Table of density and band gap for crystals of three elements

This page collects the density and band gap of 14 crystals of three elements, as calculated with BLYP in SIESTA.

| crystal | structure | density (g/cm³) | band gap (eV) |
|---|---|---|---|
| La2ZnAu | P4/mmm | 7.996 | 0.00 |
| Ta6CN2 | P-31m | 14.759 | 0.00 |
| V3CrO6 | R3 | 4.838 | 0.00 |
| Sc3SnB | Pm-3m | 4.203 | 0.00 |
| PdCu3N | Pm-3m | 8.359 | 0.00 |
| Sc2AlN3 | P-3m1 | 4.047 | 0.58 |
| TaNbO5 | Pm | 5.796 | 1.47 |
| MgTiN2 | P3m1 | 3.617 | 1.50 |
| Hf3SiO8 | Cmmm | 8.070 | 2.61 |
| NaNbO3 | R3c | 4.267 | 2.65 |
| Si2SnO6 | C222 | 2.965 | 2.80 |
| Cs3ScCl6 | Fm-3m | 2.826 | 3.96 |
| MgSiN2 | Pna2_1 | 2.981 | 4.01 |
| BPO4 | I-4 | 2.668 | 7.28 |

A larger band gap tends to go with a lower density, although not in every case. One exception is Hf3SiO8 against Sc3SnB: Hf3SiO8 has the larger band gap (2.61 eV against 0.00 eV), yet its density is higher, at 8.070 g/cm³ compared with 4.203 g/cm³. Band gaps calculated with BLYP are usually smaller than measured ones.